This entry collects formation energy, density and mean nearest-neighbour distance of 12 crystals that contain hafnium, each obtained with PBE in SIESTA.

```json
[
  {"crystal": "Hf3Ti3Al2Pt", "structure": "Amm2", "formation energy (eV/atom)": -0.416, "density (g/cm³)": 9.09, "mean nearest-neighbour distance (Å)": 2.758},
  {"crystal": "YHfCoNi", "structure": "Pmc2_1", "formation energy (eV/atom)": -0.283, "density (g/cm³)": 9.00, "mean nearest-neighbour distance (Å)": 2.627},
  {"crystal": "Zr5Hf2N7", "structure": "C2/m", "formation energy (eV/atom)": -1.957, "density (g/cm³)": 8.94, "mean nearest-neighbour distance (Å)": 2.273},
  {"crystal": "HfMoP2", "structure": "P-3m1", "formation energy (eV/atom)": -0.857, "density (g/cm³)": 8.62, "mean nearest-neighbour distance (Å)": 2.527},
  {"crystal": "HfTiNbVN4", "structure": "P2/m", "formation energy (eV/atom)": -1.582, "density (g/cm³)": 8.45, "mean nearest-neighbour distance (Å)": 2.178},
  {"crystal": "Hf3SiO8", "structure": "Cmmm", "formation energy (eV/atom)": -3.262, "density (g/cm³)": 8.29, "mean nearest-neighbour distance (Å)": 1.940},
  {"crystal": "CsHf2InO6", "structure": "P4/mmm", "formation energy (eV/atom)": -2.561, "density (g/cm³)": 8.09, "mean nearest-neighbour distance (Å)": 2.219},
  {"crystal": "Ba3HfPb2O9", "structure": "P4/mmm", "formation energy (eV/atom)": -2.249, "density (g/cm³)": 7.84, "mean nearest-neighbour distance (Å)": 2.321},
  {"crystal": "LiHf2GaO6", "structure": "P4/mmm", "formation energy (eV/atom)": -2.280, "density (g/cm³)": 6.39, "mean nearest-neighbour distance (Å)": 2.209},
  {"crystal": "Zr3HfSe8", "structure": "C2/c", "formation energy (eV/atom)": -1.226, "density (g/cm³)": 6.12, "mean nearest-neighbour distance (Å)": 2.663},
  {"crystal": "ZrHfSe4", "structure": "Cmmm", "formation energy (eV/atom)": -1.231, "density (g/cm³)": 6.05, "mean nearest-neighbour distance (Å)": 2.647},
  {"crystal": "ZrHfTi2O8", "structure": "Pm", "formation energy (eV/atom)": -3.201, "density (g/cm³)": 3.63, "mean nearest-neighbour distance (Å)": 1.910}
]
```

Hf3Ti3Al2Pt has the largest mean nearest-neighbour distance in the table (2.758 Å), and ZrHfTi2O8 has the smallest mean nearest-neighbour distance (1.910 Å). As a rule, though not strictly, formation energies and mean nearest-neighbour distances rise together in this table. Compare YHfCoNi with Zr3HfSe8: the formation energy is -0.283 eV/atom against -1.226 eV/atom, while the mean nearest-neighbour distance is 2.627 Å against 2.663 Å, so the mean nearest-neighbour distance of YHfCoNi is smaller despite its higher formation energy. HfMoP2 is also an exception: its formation energy of -0.857 eV/atom is higher than the -1.231 eV/atom of ZrHfSe4, yet its mean nearest-neighbour distance of 2.527 Å is smaller than that of ZrHfSe4 (2.647 Å).